The mean nearest-neighbour distance, formation energy, Debye temperature and density of 13 crystals of space group C2 that contain arsenic were calculated with SevenNet-l3i5. The program was SevenNet 0.13.0. The results are in the table.

```
crystal	mean nearest-neighbour distance (Å)	formation energy (eV/atom)	elastic Debye temperature (K)	density (g/cm³)
B3AsO6	1.419	-2.09	481.75	2.977
Sb2AsPO10	1.722	-1.48	428.21	4.492
Al3SbAs2O12	1.738	-1.95	330.73	3.343
Zn2Ge2AsP3	2.383	-0.21	307.45	4.340
Al3BiAs2O12	1.750	-1.81	277.53	3.843
Zn2Ge2As3P	2.418	-0.19	263.75	4.855
Ga3In2As5	2.532	-0.30	254.38	5.186
Zn4Si3GeAs8	2.398	-0.16	249.73	4.634
Ga2In3As5	2.553	-0.28	242.35	5.236
Zn4SiGe3As8	2.428	-0.15	233.80	4.904
Cd2Si2SbAs3	2.489	-0.07	211.00	4.948
Au2AsPO8	1.708	-1.00	208.41	5.469
Cd2Si2Sb3As	2.561	0.03	179.36	5.053
```

Of all the crystals, B3AsO6 has the highest Debye temperature. It is 481.75 K. At the other end stands Cd2Si2Sb3As, with 179.36 K. Sort the crystals by density. The Debye temperature then mostly falls. So a higher density tends to mean a lower Debye temperature. Ga3In2As5 has a higher density than Zn4SiGe3As8 (5.186 g/cm³ against 4.904 g/cm³). Yet its Debye temperature is higher: 254.38 K against 233.80 K. 5 crystals in the table contain oxygen. Their mean Debye temperature is 345.33 K. The other crystals have a mean Debye temperature of 242.73 K.